### Calculated maximum atomic spin moment and volume per atom for crystals of space group P4/mmm

Below are 17 crystals of space group P4/mmm. For each, the table gives maximum atomic spin moment and volume per atom as calculated with PBE in Quantum ESPRESSO.

| crystal | max. spin moment of an atom (μB) | volume per atom (Å³) |
|---|---|---|
| AgIr | 0.694 | 16.1 |
| FePt3 | 3.377 | 14.9 |
| FePd | 3.047 | 13.9 |
| Sr2Co2O5 | 2.135 | 12.5 |
| Al4Co2NiRh | 0.465 | 12.3 |
| BaFe2PbO6 | 2.860 | 12.1 |
| Co2NiIr | 1.695 | 12.0 |
| Al3Ni12Hg | 0.322 | 11.8 |
| FeCo2SnB | 1.038 | 11.7 |
| Fe6SiGe | 2.218 | 11.7 |
| Mn6GePbC2 | 2.085 | 11.7 |
| FeNi6Pt | 2.906 | 11.7 |
| MnFe5CoNi | 2.641 | 11.6 |
| MnFe3 | 2.229 | 11.2 |
| La3Al2FeO9 | 1.984 | 11.2 |
| Mn2FeCo9 | 2.657 | 11.2 |
| MnCo | 1.045 | 10.5 |

Sorting by maximum atomic spin moment does not put the volume per atom in any clear order. Mean maximum atomic spin moment: 2.496 μB for the 10 crystals that contain iron, 1.206 μB for the rest.